**Calculated net spin moments per atom of crystals that contain oxygen**

The net spin moments per atom of 17 crystals that contain oxygen in this table come from PBEsol calculations in Quantum ESPRESSO. The mean atomic mass is not a calculated result. It follows from the formula.

| crystal | mean atomic mass (u) | net moment per atom (μB) |
|---|---|---|
| Ba2Mn2Sb2O (P6_3/mmc) | 92 | 1.37 |
| Zn4Fe4CO (Pmmm) | 51 | 0.99 |
| NbMnO4 (I-4m2) | 35 | 0.65 |
| YCrO3 (Pnma) | 38 | 0.60 |
| V2MoSnO8 (Immm) | 37 | 0.33 |
| Cu2SiO4 (spinel) | 31 | 0.29 |
| NbV2WO8 (Cmm2) | 42 | 0.22 |
| Ba2ZrRuO6 (Fm-3m) | 56 | 0.20 |
| BaSrNiMoO6 (F-43m) | 48 | 0.20 |
| HfTiTa2O8 (Cmm2) | 60 | 0.14 |
| CrCoO4 (Pnma) | 29 | 0.13 |
| Fe2RuBiO6 (R3) | 52 | 0.10 |
| Hf2TiVO8 (Pm) | 49 | 0.08 |
| Y2Ru2O7 (Fd-3m) | 45 | 0.07 |
| ScInNiO4 (I4mm) | 40 | 0.06 |
| TiFe2PbO6 (R3) | 46 | 0.00 |
| NiO (R-3m) | 37 | 0.00 |

A similar mean atomic mass need not mean a similar net spin moment per atom. Zn4Fe4CO has 51 u and 0.99 μB, Fe2RuBiO6 has 52 u and 0.10 μB. The net spin moment per atom does not follow the mean atomic mass in any clear way here.